## On the maximum atomic spin moment and band gap of crystals of four elements

HSE06 calculations in VASP 6.6.1 give the maximum atomic spin moment and band gap shown below for 8 crystals of four elements. Structures were relaxed beforehand with PBE. Only the mean atomic mass is not a calculated quantity, as it is set by the formula. These calculations say nothing about whether all of the crystals can be made. Some are known only on paper.

| crystal | structure | max. spin moment of an atom (μB) | mean atomic mass (u) | band gap (eV) |
|---|---|---|---|---|
| LiFePO4 | I-4 | 3.64 | 22.5 | 3.7 |
| ZrTiMn2O6 | R3 | 4.57 | 34.5 | 3.6 |
| NaMn2InS4 | I-42m | 4.41 | 47.0 | 3.2 |
| Ba3Mn4PbO12 | P-3m1 | 3.03 | 51.5 | 1.9 |
| Li2V3MnO8 | R3m | 4.44 | 25.0 | 1.7 |
| Li4IrRuO6 | C2 | 2.00 | 34.8 | 0.8 |
| VTl2CS | P-6m2 | 1.53 | 100.8 | 0.0 |
| HfV2MoSe8 | Cmmm | 1.82 | 84.0 | 0.0 |

Of all entries, ZrTiMn2O6 has the largest maximum atomic spin moment, at 4.57 μB, and VTl2CS the smallest, at 1.53 μB. Crystals whose band gap is larger tend to have a larger maximum atomic spin moment as well. Compared with Li2V3MnO8, LiFePO4 has a larger band gap (3.7 eV, 1.7 eV) and still a smaller maximum atomic spin moment (3.64 μB, 4.44 μB). For the 4 entries that contain manganese, the mean maximum atomic spin moment comes to 4.11 μB, compared with 2.25 μB for the rest.